The volume per atom and formation energy in this table come from PBE calculations in the unnamed code and cover 6 crystals of space group Pm-3n that contain oxygen. I took the mean atomic mass straight from the formula, not from the calculations.

\begin{tabular}{lrrr}
\hline
crystal & mean atomic mass (u) & volume per atom (Å³) & formation energy (eV/atom) \\
\hline
ZnPt3O4 & 89.33 & 12.16 & -0.41 \\
ZnPd3O4 & 56.08 & 11.87 & -0.53 \\
Ni3HgO4 & 55.08 & 10.62 & -0.51 \\
ZnNi3O4 & 38.18 & 9.60 & -0.86 \\
MgNi3O4 & 33.05 & 9.52 & -1.24 \\
MgO & 20.15 & 14.89 & -2.55 \\
\hline
\end{tabular}

I looked for a link between mean atomic mass and volume per atom here and did not find a clear one. Mean volume per atom: 9.91 Å³ for the 3 crystals that contain nickel, 12.97 Å³ for all others. Down the group, the volume per atom rises each time: ZnNi3O4 9.60 Å³, ZnPd3O4 11.87 Å³, ZnPt3O4 12.16 Å³.